# Films with (110) faces: work function, surface energy and net spin moment per atom

For 8 films with (110) faces, the work function, surface energy and net spin moment per atom were calculated with PBEsol, using the unnamed code, and are listed in the table.

| crystal | crystal structure | film | work function (eV) | surface energy (J/m²) | net moment per atom (μB) |
|---|---|---|---|---|---|
| GdS(110) | rock salt | 5.9 Å | 2.8 | 1.221 | 3.52 |
| EuO(110) | rock salt | 8.8 Å | 2.4 | 1.248 | 3.50 |
| MnFe2Co(110) | P4/mmm | 3.9 Å | 4.9 | 2.962 | 2.49 |
| Cr3Te4(110) | C2/m | 11.2 Å | 4.7 | 0.636 | 1.43 |
| MnGaCo2(110) | Heusler | 6.0 Å | 4.8 | 2.463 | 1.14 |
| EuB6(110) | Pm-3m | 11.7 Å | 5.0 | 3.155 | 0.96 |
| Ni(110) | fcc | 13.5 Å | 4.6 | 2.725 | 0.65 |
| AlCoCu(110) | I4mm | 4.0 Å | 4.5 | 1.914 | 0.36 |

Crystals with a larger work function tend to have a higher surface energy as well. Compare Cr3Te4(110) with EuO(110): the work function is 4.7 eV for Cr3Te4(110) and 2.4 eV for EuO(110), so Cr3Te4(110) has the larger work function. Its surface energy, however, is lower, 0.636 J/m² against 1.248 J/m². The surface energy ranges from 0.636 J/m² for Cr3Te4(110) to 3.155 J/m² for EuB6(110).